The electron affinity, ionisation energy and band gap of films with (001) faces

For 15 films with (001) faces, the electron affinity, ionisation energy and band gap were calculated with HSE06 in VASP. The values are collected in the following table. The geometries had been optimized with PBEsol prior to the calculations reported here.

| crystal | crystal structure | film | electron affinity (eV) | ionisation energy (eV) | band gap (eV) |
|---|---|---|---|---|---|
| ScN(001) | rock salt | 18.0 Å | 3.1 | 3.985 | 0.86 |
| KSbO2(001) | C2/c | 4.6 Å | 1.9 | 5.257 | 3.33 |
| InI(001) | Cmcm | 9.4 Å | 3.3 | 5.447 | 2.16 |
| PtSnS(001) | P2_13 | 9.2 Å | 4.4 | 5.496 | 1.13 |
| Si(001) | diamond | 8.2 Å, H-capped | 3.4 | 5.588 | 2.18 |
| CdS(001) | rock salt | 10.8 Å | 4.4 | 5.696 | 1.32 |
| MgO(001) | rock salt | 4.2 Å | 1.6 | 6.359 | 4.74 |
| SnS2(001) | Fd-3m | 5.2 Å | 4.3 | 6.569 | 2.30 |
| MnWO4(001) | P2/c | 7.5 Å | 4.1 | 6.630 | 2.57 |
| LiGaO2(001) | I4_1/amd | 8.5 Å | 3.6 | 6.730 | 3.16 |
| NaTaO3(001) | Pnma | 8.2 Å | 3.5 | 7.298 | 3.82 |
| SiGeN2O(001) | P2_1 | 19.2 Å | 3.1 | 7.432 | 4.28 |
| HfO2(001) | P2_1/c | 5.2 Å | 2.3 | 8.238 | 5.92 |
| ZnWO4(001) | – | 7 Å, O at the surface | 5.3 | 8.748 | 3.45 |
| SiO2(001) | P4_32_12 | 7.0 Å | 4.1 | 9.316 | 5.23 |

For most pairs of crystals, the one with the larger band gap also has the higher ionisation energy. One counterexample is KSbO2(001), whose band gap of 3.33 eV is larger than that of CdS(001) (1.32 eV). Its ionisation energy of 5.257 eV is nevertheless lower than the 5.696 eV found for CdS(001). The trend also fails for MgO(001) relative to LiGaO2(001). Although the band gap of MgO(001), at 4.74 eV, is larger than the 3.16 eV of LiGaO2(001), the ionisation energy of MgO(001) is lower, with 6.359 eV compared with 6.730 eV. Among these crystals, SiO2(001) has the highest ionisation energy, at 9.316 eV, and ScN(001) the lowest, at 3.985 eV. A mean ionisation energy of 7.334 eV is found for the 9 crystals that contain oxygen, compared with 5.463 eV for the rest.